Volume per atom and lattice parameter b of crystals of space group P2_1/c that contain oxygen

Calculation setup: r2SCAN+D4, code unnamed. The table gives volume per atom and lattice parameter b for 6 crystals of space group P2_1/c that contain oxygen. Unlike the other columns, mean atomic mass follows from the formula and was not calculated.

```
crystal  volume per atom (Å³)  b (Å)  mean atomic mass (u)
CaBeO4                  9.329   4.56                  18.8
CaMgO4                 10.995   5.00                  21.4
H3C4O                   9.969   5.18                   8.4
BaCaO4                 14.993   5.22                  40.2
HC5SIO                 16.343   6.62                  26.2
H9C14NO                 9.262   6.86                   8.3
```

I see no consistent connection between volume per atom and lattice parameter b in these data. With volume per atom at 9.329 Å³ and 9.262 Å³, CaBeO4 and H9C14NO are almost equal there, yet their lattice parameter b differs: 4.56 Å against 6.86 Å. Mean lattice parameter b: 4.93 Å for the 3 crystals that contain calcium, 6.22 Å for the remaining ones.